## Table of band gap and ionisation energy for films with (100) faces

The following 11 films with (100) faces were calculated with optB88-vdW. The program was CP2K. The table shows their band gap and ionisation energy. Before these calculations, all structures were relaxed with PBE.

| crystal | crystal structure | film | band gap (eV) | ionisation energy (eV) |
|---|---|---|---|---|
| ZnGeN2(100) | Pna2_1 | 11.0 Å | 1.0 | 5.79 |
| Cd4PbSe5(100) | Imm2 | 6.6 Å | 1.2 | 5.32 |
| Na6PbO5(100) | I4mm | 11.7 Å | 0.2 | 3.85 |
| Pt3Ge2(100) | Cmcm | 3.5 Å | 0.2 | 5.24 |
| ZnAg2SiSe4(100) | I-4 | 6.0 Å | 1.5 | 5.67 |
| Cd2SnF6(100) | I4/mmm | 5.9 Å | 1.7 | 6.14 |
| Sr2MgZnP2F2(100) | – | 8 Å, Mg at the surface | 0.7 | 3.73 |
| Sr2ZnCdP2F2(100) | – | 8 Å, Cd at the surface | 0.4 | 3.73 |
| ZrHfO4(100) | I-4m2 | 6.0 Å | 3.7 | 6.71 |
| SiGe4(100) | C2/m | 17.4 Å, H-capped | 0.6 | 4.24 |
| SrZnPF(100) | – | 8 Å, Zn at the surface | 1.2 | 4.07 |

The 3 crystals that contain phosphorus have a mean ionisation energy of 3.84 eV. For the others, the mean is 5.37 eV. On the whole, the band gap is larger where the ionisation energy is higher. This is a tendency, not a law. Compare Pt3Ge2(100) and Sr2MgZnP2F2(100). The ionisation energy of Pt3Ge2(100) is higher, at 5.24 eV against 3.73 eV. Yet its band gap is smaller: 0.2 eV against 0.7 eV.